### Calculated band gaps of crystals that contain phosphorus

Using GPAW at the PBEsol+D3(BJ) level, we have calculated the band gaps of 10 crystals that contain phosphorus. The results are collected in the table below. The crystal structures had previously been relaxed with r2SCAN. The mean atomic mass requires no calculation, as it is fixed by the chemical formula.

\begin{tabular}{lrr}
\hline
crystal & mean atomic mass (u) & band gap (eV) \\
\hline
In4Sb3P (Pmm2) & 107 & 0.000 \\
AlTlAsP (P3m1) & 84 & 0.000 \\
Cs3P2Br7Cl2 (Cm) & 78 & 1.771 \\
GaInAsP (R3m) & 73 & 0.000 \\
Ag6SbPS6 (R3) & 71 & 0.928 \\
AlGaAsP (Cm) & 51 & 1.301 \\
GaBAsP (R3m) & 47 & 0.628 \\
SnAsPS6 (R3) & 46 & 0.199 \\
Ge4P7N (R3) & 43 & 0.000 \\
Al5P4N (Imm2) & 27 & 0.470 \\
\hline
\end{tabular}

No clear relationship between the mean atomic mass and the band gap emerges from this table.